# Computed work function and density of states near the Fermi level across single layers

I run r2SCAN calculations in GPAW for 19 single layers, and the table shows the resulting work function and density of states near the Fermi level. For the structures, I rely on relaxations done with PBE before the present calculations.

| crystal | work function (eV) | DOS within 0.2 eV of the Fermi level (states/eV per atom) |
|---|---|---|
| VCl3 | 6.3 | 0.58 |
| TaWS4 | 6.0 | 0.37 |
| TaNb2Te6 | 4.8 | 0.62 |
| ZrHfBi2Br2 | 4.4 | 0.47 |
| TaTe2 | 5.0 | 0.90 |
| HfMoSe4 | 5.9 | 0.49 |
| TaNb2Se6 | 5.1 | 0.58 |
| Ta2Te2C | 4.3 | 0.18 |
| TaO2 | 7.0 | 0.88 |
| FeCl2 | 5.4 | 0.74 |
| TaNbTe2Se2 | 5.3 | 0.64 |
| NbSnTe4 | 5.2 | 0.30 |
| NbO2 | 7.2 | 0.74 |
| ZrWS4 | 6.2 | 0.52 |
| TaWSe4 | 5.6 | 0.52 |
| GaSbTe3 | 5.1 | 0.38 |
| Ta2PdSe2S4 | 5.5 | 0.13 |
| Ta2CS2 | 5.5 | 0.26 |
| TiCl3 | 5.4 | 0.83 |

NbO2 has the largest work function in the table, 7.2 eV, and Ta2Te2C the smallest, 4.3 eV. I see no clear relation between the work function and the density of states near the Fermi level in this table. The mean work function is 5.0 eV among the crystals that contain tellurium (there are 6) and 5.8 eV among the others.